Listed below are 8 crystals of space group R-3m with their volume per atom, density and band gap, all calculated in GPAW with WC. Measured band gaps are usually larger than those calculated with WC.

```
crystal   volume per atom (Å³)  density (g/cm³)  band gap (eV)
Mg3AlSi8                 18.69             2.40           0.00
As                       21.00             5.92           0.00
YGaN2                    11.83             6.55           1.49
BaGeF6                   13.72             4.90           5.76
MgSi2                    19.09             2.33           0.00
YInN2                    13.35             7.21           1.68
MgAl3Si8                 17.79             2.57           0.00
YAlN2                    11.29             5.29           0.63
```

A larger band gap mostly goes with a smaller volume per atom. BaGeF6 has a larger band gap than YAlN2 (5.76 eV against 0.63 eV). Its volume per atom, at 13.72 Å³, is nevertheless larger than the 11.29 Å³ of YAlN2. Averaged over the 3 crystals that contain yttrium, the volume per atom is 12.16 Å³, against 18.06 Å³ for the rest.